For 6 films that contain gallium, the electron affinity, ionisation energy and minimum direct gap were calculated with PBE+D3(BJ), using CP2K 2026.2, and are collected in the following table. Structural relaxation had been carried out beforehand with LDA.

| crystal | crystal structure | film | electron affinity (eV) | ionisation energy (eV) | minimum direct gap (eV) |
|---|---|---|---|---|---|
| GaAlAs2(010) | Cm | 9.9 Å | 3.72 | 5.14 | 1.700 |
| Al3GaSbAs3(010) | Cm | 10.2 Å | 4.47 | 5.09 | 0.943 |
| GaB2AsN2(010) | Cm | 7.5 Å | 3.90 | 5.01 | 1.401 |
| La2AlGaO6(11-20) | R-3 | 5.4 Å | 2.45 | 5.86 | 3.569 |
| Al3GaO6(0001) | – | 9 Å, Ga at the surface | 2.20 | 6.23 | 4.028 |
| GaInSb2(11-20) | R3m | 8.9 Å | 3.87 | 4.56 | 0.994 |

The minimum direct gap is largest for Al3GaO6(0001) (4.028 eV) and smallest for Al3GaSbAs3(010) (0.943 eV). Where the minimum direct gap is larger, the electron affinity is mostly smaller. This does not hold for GaB2AsN2(010) and GaInSb2(11-20). The minimum direct gap of GaB2AsN2(010) is larger (1.401 eV against 0.994 eV), but its electron affinity is larger, at 3.90 eV against 3.87 eV. A mean minimum direct gap of 1.348 eV is found for the 3 crystals that contain arsenic, compared with 2.864 eV for the rest.